# Lattice parameter b and formation energy of crystals of space group Cmmm that contain nitrogen

For 6 crystals of space group Cmmm that contain nitrogen we calculated the lattice parameter b and formation energy with WC, using SIESTA, and the results are collected in the following table.

```
crystal    b (Å)  formation energy (eV/atom)
HfNb5N6  13.2970                     −1.5152
TiNb5N6  13.1226                     −1.5134
ZrNb5N6  13.2962                     −1.5086
TiNb7N8  17.5682                     −1.4743
HfNb7N8  17.7427                     −1.4724
ZrNb7N8  17.7324                     −1.4697
```

The formation energy spans from −1.5152 eV/atom for HfNb5N6 to −1.4697 eV/atom for ZrNb7N8. The formation energy and the lattice parameter b mostly rise together here. TiNb5N6 and HfNb5N6 go against this. Although TiNb5N6 has the higher formation energy of the two, −1.5134 eV/atom against −1.5152 eV/atom, its lattice parameter b is smaller, 13.1226 Å against 13.2970 Å.